## The band gap, volume per atom and effective electron mass of crystals that contain lanthanum

This table holds calculated band gap, volume per atom and effective electron mass for 11 crystals that contain lanthanum. The method was r2SCAN, run in VASP 6.6.1. Mean atomic mass depends only on the formula. It is not a result of the calculations.

```json
[
  {"crystal": "LaScTa2O8 (P2)", "mean atomic mass (u)": 56, "band gap (eV)": 4.45, "volume per atom (Å³)": 12.849, "electron mass (mₑ)": 2.373},
  {"crystal": "LaLuMgO4 (Aem2)", "mean atomic mass (u)": 57, "band gap (eV)": 4.44, "volume per atom (Å³)": 12.819, "electron mass (mₑ)": 1.240},
  {"crystal": "LaYH6O6 (P-6)", "mean atomic mass (u)": 24, "band gap (eV)": 4.28, "volume per atom (Å³)": 9.350, "electron mass (mₑ)": 0.596},
  {"crystal": "LaScAl2O6 (I-42m)", "mean atomic mass (u)": 33, "band gap (eV)": 3.47, "volume per atom (Å³)": 10.173, "electron mass (mₑ)": 1.278},
  {"crystal": "LaIn4Bi3O12 (Pm)", "mean atomic mass (u)": 71, "band gap (eV)": 3.28, "volume per atom (Å³)": 13.882, "electron mass (mₑ)": 0.987},
  {"crystal": "LaLuO3 (P-6m2)", "mean atomic mass (u)": 72, "band gap (eV)": 2.25, "volume per atom (Å³)": 20.042, "electron mass (mₑ)": 0.533},
  {"crystal": "LaAuSe2 (Pnnm)", "mean atomic mass (u)": 123, "band gap (eV)": 1.89, "volume per atom (Å³)": 28.695, "electron mass (mₑ)": 0.401},
  {"crystal": "CsLaSn2O6 (P4/mmm)", "mean atomic mass (u)": 61, "band gap (eV)": 1.72, "volume per atom (Å³)": 13.978, "electron mass (mₑ)": 0.212},
  {"crystal": "La2ScAlSe6 (Fm-3m)", "mean atomic mass (u)": 82, "band gap (eV)": 1.12, "volume per atom (Å³)": 25.038, "electron mass (mₑ)": 0.610},
  {"crystal": "LaScZnO4 (I4mm)", "mean atomic mass (u)": 45, "band gap (eV)": 0.78, "volume per atom (Å³)": 12.684, "electron mass (mₑ)": 0.687},
  {"crystal": "LaTaPb2O6 (P4/mmm)", "mean atomic mass (u)": 83, "band gap (eV)": 0.34, "volume per atom (Å³)": 16.202, "electron mass (mₑ)": 0.280}
]
```

In band gap, LaScTa2O8 leads the table with 4.45 eV. LaTaPb2O6 comes last with 0.34 eV. Where the band gap is larger, the effective electron mass is mostly larger too. Check LaLuO3 and LaScZnO4 for yourself. LaLuO3 has the larger band gap (2.25 eV, against 0.78 eV for LaScZnO4), yet its effective electron mass (0.533 mₑ) is smaller than that of LaScZnO4 (0.687 mₑ). LaScTa2O8 and LaLuMgO4 have nearly the same band gap, 4.45 eV and 4.44 eV. Their effective electron mass differs clearly, 2.373 mₑ against 1.240 mₑ.